## Exercise on films that contain cadmium: ionisation energy, band gap and electron affinity

The table below lists the ionisation energy, band gap and electron affinity of 11 films that contain cadmium, all calculated with HSE06 in VASP. Keep in mind that the geometries come from a PBEsol relaxation carried out beforehand.

\begin{tabular}{lrrrrr}
\hline
crystal & crystal structure & film & ionisation energy (eV) & band gap (eV) & electron affinity (eV) \\
\hline
CdO(110) & rock salt & 11.7 Å & 5.550 & 0.40 & 5.1 \\
CdS(001) & rock salt & 13.6 Å & 5.628 & 0.99 & 4.6 \\
Cd2AsBr(11-20) & P3m1 & 6.7 Å & 5.645 & 1.85 & 3.8 \\
Cd2PCl(11-20) & P3m1 & 6.5 Å & 5.795 & 1.98 & 3.8 \\
CdHgTeSe(11-20) & R3m & 4.5 Å & 5.809 & 2.25 & 3.6 \\
CdHg2Se3(11-20) & P3m1 & 6.5 Å & 5.895 & 1.72 & 4.2 \\
ZnCdTeSe(11-20) & R3m & 6.4 Å & 5.942 & 2.47 & 3.5 \\
CdTe(11-20) & wurtzite & 6.9 Å & 5.944 & 2.66 & 3.3 \\
Cd3TeSeS(11-20) & P3m1 & 6.5 Å & 6.069 & 2.42 & 3.6 \\
ZnCdSe2(010) & Cm & 4.1 Å & 6.537 & 3.36 & 3.2 \\
CdBiBrO2(010) & P2\_1/m & 8.4 Å & 7.065 & 4.01 & 3.1 \\
\hline
\end{tabular}

Compare the band gap with the electron affinity: where the first is larger, the second is usually smaller.